Computed density and volume per atom for crystals that contain carbon

The following 14 crystals that contain carbon are shown with density and volume per atom. The calculations used PBE and were run in the unnamed code.

```
crystal     structure  density (g/cm³)  volume per atom (Å³)
CO2          P4_32_12              3.1                   7.8
Si3C2           P-6m2              3.4                  10.6
AlC              Cmmm              2.9                  11.0
SrC8           P6/mmm              2.9                  11.7
Zr2TiC3         P-3m1              6.1                  12.1
Si2C3          P6/mmm              2.5                  12.2
Ti4C3             R3m              4.3                  12.6
ZrC            P4/nmm              6.1                  14.0
GaAuC2N2         Immm              6.0                  14.6
HfIrC2         P6/mmm              9.6                  17.1
KOs4C4          P-3m1              8.9                  17.6
KTe2C4         P6/mmm              3.9                  21.1
Ba2CaVC6N6      Fm-3m              2.5                  21.8
Na3GaC       P6_3/mmc              2.0                  25.0
```

- The volume per atom does not follow the density in any clear way.
- To get the density, divide the mean atomic mass in u by the volume per atom in Å³. Then multiply by 1.6605. The result is in g/cm³.
- Of these crystals, Na3GaC has the largest volume per atom, at 25.0 Å³. CO2 has the smallest volume per atom, at 7.8 Å³.